For 11 crystals that contain zirconium I computed the Poisson's ratio, Young's modulus and mean nearest-neighbour distance with MACE-MPA-0 in MACE, and the results are collected in the table below.

| crystal | structure | Poisson's ratio | Young's modulus (GPa) | mean nearest-neighbour distance (Å) |
|---|---|---|---|---|
| Zr3HfC2N2 | Pmm2 | 0.229 | 424.2 | 2.279 |
| Sr2ZrSnO6 | P4/mmm | 0.258 | 210.4 | 2.232 |
| Zr2Hf3TiN6 | C2/m | 0.288 | 342.6 | 2.229 |
| Zr3Ta5N8 | Amm2 | 0.291 | 390.9 | 2.222 |
| Ba4ZrHfTi2O12 | I4/mmm | 0.248 | 240.4 | 2.196 |
| SrZr2PbO6 | Pmm2 | 0.324 | 134.4 | 2.171 |
| ZrNbPb2O6 | I4mm | 0.378 | 76.8 | 2.106 |
| ZrTiCr2N4 | Pmm2 | 0.312 | 236.3 | 2.068 |
| Mg2ZrO4 | Imma | 0.288 | 177.8 | 2.058 |
| Mg2ZrSiO6 | R3 | 0.245 | 215.9 | 1.899 |
| ZrSiN2O | Cc | 0.355 | 105.3 | 1.738 |

The Poisson's ratio is highest for ZrNbPb2O6, at 0.378, and lowest for Zr3HfC2N2, at 0.229. On the whole, a higher Poisson's ratio goes along with a lower Young's modulus in this set. The trend breaks for Zr3Ta5N8 relative to Mg2ZrSiO6, where a higher Poisson's ratio (0.291 rather than 0.245) comes with a Young's modulus that is higher, namely 390.9 GPa rather than 215.9 GPa. The 3 crystals that contain hafnium have a mean Poisson's ratio of 0.255, against 0.306 for the rest.